In this section I turn to 10 crystals that contain chromium. Their maximum atomic spin moments, as listed below, come from calculations with TPSS that I carried out in VASP. I did not relax the structures with the method used for the properties but beforehand, with PBE. The column of mean atomic masses stands apart from the others: its values follow from the composition alone.

| crystal | structure | max. spin moment of an atom (μB) | mean atomic mass (u) |
|---|---|---|---|
| CrHg2O4 | I4/mmm | 1.166 | 73.9 |
| Cr3Fe3Sn2 | P-6m2 | 2.255 | 70.1 |
| ZnCr2Se4 | spinel | 3.006 | 69.3 |
| Cr3Fe3Ge2 | P-6m2 | 1.967 | 58.6 |
| CrCo2Si | Heusler | 2.064 | 49.5 |
| Pr2VCrO6 | P4/mmm | 2.612 | 48.1 |
| ZrCrN2 | P4/mmm | 2.796 | 42.8 |
| Ti4CrWN6 | C2/m | 2.135 | 42.6 |
| Y2VCrO6 | P4/mmm | 2.603 | 37.7 |
| Ti2CrN3 | Immm | 2.197 | 31.6 |

No crystal in the table exceeds ZnCr2Se4 in maximum atomic spin moment (3.006 μB), and none falls below CrHg2O4 (1.166 μB). For these crystals, maximum atomic spin moment and mean atomic mass seem to vary independently of one another.